# Calculated elastic constant C13, elastic constant C33, Debye temperature and volume per atom across crystals of space group P3m1

Listed below are 15 crystals of space group P3m1 with their elastic constant C13, elastic constant C33, Debye temperature and volume per atom, all calculated with PET-OMAD-S in UPET 0.3.1.

| crystal | C13 (GPa) | C33 (GPa) | elastic Debye temperature (K) | volume per atom (Å³) |
|---|---|---|---|---|
| BaGaSnH | 25 | 44 | 244 | 23.16 |
| MgCdHgSe3 | 35 | 72 | 167 | 27.69 |
| Hg3Te2S | 31 | 75 | 136 | 31.44 |
| CdSnPbSe3 | 43 | 80 | 201 | 25.60 |
| HgZnTe2 | 28 | 80 | 160 | 31.22 |
| BeCd2Se3 | 41 | 116 | 215 | 24.22 |
| BeCd3Se2S2 | 45 | 119 | 222 | 23.56 |
| CuAsS2 | 67 | 151 | 308 | 17.66 |
| HgGeAsN | 34 | 157 | 242 | 19.61 |
| Zn3Be2Hg3S8 | 48 | 158 | 270 | 19.98 |
| GaInBAs3 | 42 | 166 | 293 | 21.31 |
| TaWGe | 133 | 291 | 265 | 16.95 |
| TaVWC3 | 246 | 452 | 541 | 10.01 |
| Si7SnC8 | 59 | 493 | 927 | 11.01 |
| ZrHf2MoN4 | 196 | 524 | 506 | 11.37 |

- In general, a higher elastic constant C13 goes with a higher elastic constant C33 in this table.
- For CdSnPbSe3 (elastic constant C13 43 GPa, elastic constant C33 80 GPa) and HgGeAsN (elastic constant C13 34 GPa, elastic constant C33 157 GPa), the tendency fails: the higher elastic constant C13 belongs to CdSnPbSe3, yet its elastic constant C33 is lower.
- The comparison of CuAsS2 with GaInBAs3 runs against the tendency too: elastic constant C13 is 67 GPa for CuAsS2 and 42 GPa for GaInBAs3, so CuAsS2 has the higher elastic constant C13, but elastic constant C33 is 151 GPa for CuAsS2 and 166 GPa for GaInBAs3, which makes it lower for CuAsS2.
- TaVWC3 has the highest elastic constant C13 in the table, at 246 GPa, and BaGaSnH the lowest, at 25 GPa.